## Defect formation energy and maximum gap near the Fermi level of point defects in crystals that contain aluminium

PBE calculations with GPAW were performed for 11 point defects in crystals that contain aluminium, and the resulting defect formation energy and maximum gap near the Fermi level are given in the table.

| crystal | crystal structure | defect | defect formation energy (eV) | max. gap near the Fermi level (eV) |
|---|---|---|---|---|
| GaAlP2 | R3m | Ga-on-Al antisite, cell of 28 atoms | 0.15 | 0.7 |
| AlF3 | R-3c | F vacancy, cell of 31 atoms | 2.01 | 4.9 |
| Al3InO6 | R3 | O interstitial, cell of 41 atoms | 2.69 | 3.0 |
| AlIn3As4 | Pmm2 | As vacancy (next to 1 Al and 3 In), cell of 31 atoms | 2.75 | 0.5 |
| AlIn2As2P | Cm | P vacancy, cell of 35 atoms | 2.78 | 0.6 |
| InAlN2 | I-42d | N vacancy, cell of 31 atoms | 2.91 | 1.5 |
| Al8GaInAs10 | Cm | Al vacancy (site 3 of 8), cell of 39 atoms | 3.88 | 1.0 |
| Al5GaInAs7 | Cm | As vacancy (site 7 of 7), cell of 27 atoms | 3.97 | 0.4 |
| Al5InN6 | Cm | N vacancy (site 5 of 6), cell of 35 atoms | 4.02 | 2.0 |
| ZnAl2S4 | spinel | Al vacancy, cell of 27 atoms | 6.20 | 2.1 |
| Al2O3 | R-3c | Al vacancy, cell of 39 atoms | 11.64 | 5.5 |

The maximum gap near the Fermi level and the defect formation energy of the listed crystals do not appear to be correlated in any clear way. For the 4 crystals that contain arsenic, the maximum gap near the Fermi level averages 0.6 eV, against 2.8 eV for all other entries.